**Computed density of states near the Fermi level and defect formation energy for point defects in crystals that contain sodium**

Here are 8 point defects in crystals that contain sodium. Their density of states near the Fermi level and defect formation energy were calculated with PBEsol in VASP.

| crystal | crystal structure | defect | DOS within 0.4 eV of the Fermi level (states/eV per atom) | defect formation energy (eV) |
|---|---|---|---|---|
| Na4AuPd3Pb4 | C222 | Na vacancy, cell of 23 atoms | 0.38 | 0.7 |
| NaZn13 | Fm-3c | Zn vacancy (10-fold site), cell of 27 atoms | 0.24 | 1.1 |
| Na5Cd2As3 | I4/mmm | Na interstitial, cell of 31 atoms | 0.14 | 0.4 |
| NaNiO2 | C2/m | H interstitial, cell of 37 atoms | 0.37 | 0.1 |
| Na2IrO3 | C2/m | Na vacancy (site 3 of 3), cell of 35 atoms | 0.49 | 1.9 |
| Na2Ti2Sb2O | I4/mmm | Na-on-Ti antisite, cell of 35 atoms | 0.41 | 1.7 |
| Na2Zn2SbAs | P4mm | Sb-on-As antisite, cell of 24 atoms | 0.08 | 0.3 |
| NaSn2 | C2/m | Na interstitial, cell of 25 atoms | 0.23 | 0.5 |

The density of states near the Fermi level and the defect formation energy tend to move together: higher density of states near the Fermi level, higher defect formation energy. The H interstitial in NaNiO2 and the Na interstitial in Na5Cd2As3 go against this: the H interstitial in NaNiO2 has the higher density of states near the Fermi level (0.37 states/eV per atom vs 0.14 states/eV per atom), yet its defect formation energy is lower (0.1 eV vs 0.4 eV). At 0.49 states/eV per atom, the density of states near the Fermi level of the Na vacancy in Na2IrO3 is the highest here. The density of states near the Fermi level of the Sb-on-As antisite in Na2Zn2SbAs, 0.08 states/eV per atom, is the lowest.

The defects are neutral, and their energies are for atoms exchanged with the pure elements.